For 7 crystals with the antifluorite structure, we calculated lattice parameter a, elastic constant C11 and shear modulus with SevenNet-l3i5 in SevenNet. The results are in the table.

| crystal | a (Å) | C11 (GPa) | shear modulus (GPa) |
|---|---|---|---|
| Co2Si | 5.2488 | 285.46 | 70.72 |
| Ni2Si | 5.3127 | 205.75 | 48.88 |
| Mg2Si | 6.3606 | 90.84 | 24.96 |
| Al2Au | 6.0628 | 123.96 | 20.96 |
| Ca2Si | 7.1707 | 68.88 | 18.91 |
| Sr2Si | 7.6900 | 57.31 | 14.62 |
| Ba2Si | 8.0748 | 46.68 | 8.58 |

The elastic constant C11 and the lattice parameter a put the crystals in opposite orders, without exception. Going down the group gives a steady fall in elastic constant C11: Mg2Si 90.84 GPa, Ca2Si 68.88 GPa, Sr2Si 57.31 GPa, Ba2Si 46.68 GPa.